We calculated formation energy, density and mean nearest-neighbour distance for 18 crystals of space group Amm2 with PET-OMAD-S. UPET was used for all runs. The results are listed below.

```
crystal        formation energy (eV/atom)  density (g/cm³)  mean nearest-neighbour distance (Å)
Nb3B2C                              −0.39            7.259                                 1.96
Al4AsN3                             −0.86            3.573                                 1.98
TaNb2V3N6                           −1.28            8.851                                 2.09
ZrHf3N2                             −1.40           11.885                                 2.22
V2Ru3MoSi3                          −0.49            8.034                                 2.43
Pd2Pt4Ge3                           −0.44           14.949                                 2.50
Ti2Pd3WGe3                          −0.51            9.973                                 2.52
Ti2VPd3Ge3                          −0.62            8.442                                 2.52
Al4Sb3P                             −0.18            3.919                                 2.52
In4AsP3                             −0.20            4.989                                 2.56
ZrHfSi4                             −0.72            6.568                                 2.56
CdCu4HgSn2Te8                       −0.13            6.396                                 2.62
Zr2Ti2SiGe                          −0.74            5.954                                 2.64
Sc2Zn2CdPd                          −0.48            7.007                                 2.71
Sr2Mg5Pt5                           −0.63            8.841                                 2.72
Sr2Cd5Pt5                           −0.47           11.545                                 2.81
La2CdSi                             −0.49            6.281                                 2.96
La2CdGe                             −0.59            6.795                                 3.00
```

The highest density is found for Pd2Pt4Ge3, with 14.949 g/cm³. The lowest is found for Al4AsN3, with 3.573 g/cm³. Knowing the density of a crystal here says little about its formation energy.

Of the crystals listed, 3 contain platinum. Their mean density is 11.778 g/cm³, against 7.062 g/cm³ for the others. TaNb2V3N6 and Sr2Mg5Pt5 are close in density (8.851 g/cm³, 8.841 g/cm³) but not in formation energy (−1.28 eV/atom, −0.63 eV/atom). The calculations say nothing about whether each crystal can be made. Some of them exist only on paper.